Computed maximum zone-centre phonon frequency without LO shift and Poisson's ratio of selected crystals that contain carbon

This table reports calculated maximum zone-centre phonon frequency without LO shift and Poisson's ratio for 10 crystals that contain carbon. The calculations used PET-MAD-S 1.6 in UPET 0.3.1.

| crystal | max. phonon at Γ, no LO shift (cm⁻¹) | Poisson's ratio |
|---|---|---|
| Sc3GaC (Pm-3m) | 510 | 0.1724 |
| Hf3CN2 (P-3m1) | 585 | 0.2204 |
| BeGeTeC (I2_12_12_1) | 610 | 0.2590 |
| GeSn3C2 (P3m1) | 598 | 0.2800 |
| Hf3Nb3CN5 (P2/m) | 646 | 0.2926 |
| HfMoSiC (R3m) | 633 | 0.2957 |
| Si2Ge9C5 (Pm) | 1429 | 0.3253 |
| Nb6CN5 (P2/m) | 722 | 0.3413 |
| W2Ge3C5 (I-4m2) | 761 | 0.3638 |
| Ti4GeC3 (P-43m) | 611 | 0.4292 |

- Crystals with a higher Poisson's ratio tend to have a higher maximum zone-centre phonon frequency without LO shift.
- Ti4GeC3 and Si2Ge9C5 run counter to this trend. The Poisson's ratio is 0.4292 for Ti4GeC3 and 0.3253 for Si2Ge9C5, whereas the maximum zone-centre phonon frequency without LO shift is 611 cm⁻¹ and 1429 cm⁻¹, so that the maximum zone-centre phonon frequency without LO shift of Ti4GeC3 is lower despite its higher Poisson's ratio.
- Separating the 5 crystals that contain germanium from the others gives mean Poisson's ratio values of 0.3315 and 0.2645, respectively.
- Among the entries, the highest Poisson's ratio belongs to Ti4GeC3, at 0.4292, and the lowest to Sc3GaC, at 0.1724.